**Calculated values for carbon interstitials, maximum shift of a host atom and defect formation energy**

The following table gives calculated maximum shift of a host atom and defect formation energy for 14 carbon interstitials. The calculations used PET-OMat-S and were carried out in UPET.

```
crystal	crystal structure	defect	max. shift of a host atom (Å)	defect formation energy (eV)
MnNi3	Cu3Au type	C interstitial, cell of 33 atoms	0.1	0.170
Zr2HfN3	P-3m1	C interstitial, cell of 37 atoms	0.7	4.226
Co	fcc	C interstitial, cell of 28 atoms	0.1	0.600
SrGa2Au2	P4/nmm	C interstitial, cell of 31 atoms	0.5	2.504
Nb2MoN3	Cmcm	C interstitial, cell of 37 atoms	0.7	4.434
ZrN	rock salt	C interstitial, cell of 33 atoms	1.4	4.153
Zr2InC	P6_3/mmc	C interstitial, cell of 33 atoms	0.2	1.908
NiSi2	I4/mcm	C interstitial, +0.8% biaxial strain in the (001) plane, cell of 25 atoms	0.3	2.213
MgAl3B8	Pmmm	C interstitial, cell of 49 atoms	0.7	2.944
CrAuS2	R-3m	C interstitial, cell of 33 atoms	1.0	3.686
YCdPt	I4mm	C interstitial, cell of 28 atoms	0.3	2.053
CoTe2	Pnnm	C interstitial, cell of 25 atoms	0.4	3.934
Ag	fcc	C interstitial, cell of 28 atoms	0.1	3.804
Hf5NbAl2C4	P3m1	C interstitial, cell of 37 atoms	0.1	0.444
```

In most rows, a higher defect formation energy is paired with a larger maximum shift of a host atom. Treat this as a tendency, not a rule. The C interstitial in Ag and the C interstitial in NiSi2 go against this tendency. The defect formation energy of the C interstitial in Ag (3.804 eV) is higher than that of the C interstitial in NiSi2 (2.213 eV), yet its maximum shift of a host atom (0.1 Å) is smaller than the maximum shift of a host atom of the C interstitial in NiSi2 (0.3 Å). The C interstitial in CoTe2 and the C interstitial in MgAl3B8 form a further exception. The C interstitial in CoTe2 has 3.934 eV for its defect formation energy and the C interstitial in MgAl3B8 has 2.944 eV, so the defect formation energy of the C interstitial in CoTe2 is higher. Even so, the C interstitial in CoTe2 has a maximum shift of a host atom of 0.4 Å, which is smaller than the 0.7 Å of the C interstitial in MgAl3B8. Group the rows into the 3 crystals that contain nitrogen and the rest. The first group has a mean defect formation energy of 4.271 eV, the second a mean of 2.205 eV.